# Crystals of space group C2/m: calculated volume per atom and density of states near the Fermi level

For 9 crystals of space group C2/m, the table lists the volume per atom and density of states near the Fermi level as computed with PBEsol. I ran all calculations in the unnamed plane-wave code.

```
crystal     volume per atom (Å³)  DOS within 0.2 eV of the Fermi level (states/eV per atom)
Cr2CoSe4                  17.193                                                       0.49
MgAl5                     17.071                                                       0.37
Co2NiCuSn4                16.922                                                       0.62
ZrTa2CrW2                 16.898                                                       0.50
HfTa2CrW2                 16.803                                                       0.47
Ni3Se4                    15.955                                                       0.54
TiTa2CrW2                 15.940                                                       0.44
CoCu4                     11.119                                                       0.74
Ti3Cr2N5                   8.933                                                       0.31
```

Of all entries, CoCu4 has the highest density of states near the Fermi level (0.74 states/eV per atom) and Ti3Cr2N5 the lowest (0.31 states/eV per atom). In these data, knowing the volume per atom of a crystal says little about its density of states near the Fermi level. Although the volume per atom of MgAl5 (17.071 Å³) is close to that of Co2NiCuSn4 (16.922 Å³), their densities of states near the Fermi level differ markedly, at 0.37 states/eV per atom and 0.62 states/eV per atom.